### Crystals of space group Pm: formation energy, longitudinal speed of sound, volume per atom and transverse speed of sound

Using MACE 0.3.16 at the MACE-MPA-0 level, we have calculated the formation energy, longitudinal speed of sound, volume per atom and transverse speed of sound of 12 crystals of space group Pm, and the table below sets them side by side.

\begin{tabular}{lrrrr}
\hline
crystal & formation energy (eV/atom) & longitudinal speed of sound (km/s) & volume per atom (Å³) & transverse speed of sound (km/s) \\
\hline
GaB2AsN4 & -0.1152 & 7.4 & 9.172 & 3.8 \\
HfTiMo2N2 & -0.8469 & 6.0 & 12.726 & 3.0 \\
Mg3Cu5O8 & -1.3570 & 5.8 & 11.885 & 2.3 \\
Fe2Ni4PdPt & -0.1048 & 5.4 & 12.492 & 2.9 \\
Al4CoNiPt2 & -0.7617 & 5.2 & 13.467 & 2.6 \\
ScNbNi2 & -0.2955 & 5.0 & 15.405 & 2.1 \\
Pd3PtSi3Ge & -0.5627 & 4.9 & 15.235 & 2.5 \\
MgZn5Se3S3 & -0.8351 & 4.7 & 22.471 & 2.5 \\
Co2Cu3Ag & 0.2131 & 4.7 & 12.689 & 2.3 \\
Al2Ni2Cu3Pt3 & -0.2555 & 4.6 & 13.501 & 2.3 \\
AlGa2InSb4 & -0.1492 & 3.9 & 31.282 & 2.1 \\
Hg8Te3Se2S3 & -0.1600 & 2.8 & 31.796 & 1.3 \\
\hline
\end{tabular}

The table suggests that the transverse speed of sound generally follows the longitudinal speed of sound: crystals whose longitudinal speed of sound is higher mostly have a transverse speed of sound that is higher too. The tendency does not hold for Mg3Cu5O8 and Pd3PtSi3Ge. With a higher longitudinal speed of sound (5.8 km/s against 4.9 km/s), Mg3Cu5O8 still has a lower transverse speed of sound (2.3 km/s against 2.5 km/s). Of the crystals in the table, GaB2AsN4 has the highest transverse speed of sound, 3.8 km/s, and Hg8Te3Se2S3 the lowest, 1.3 km/s.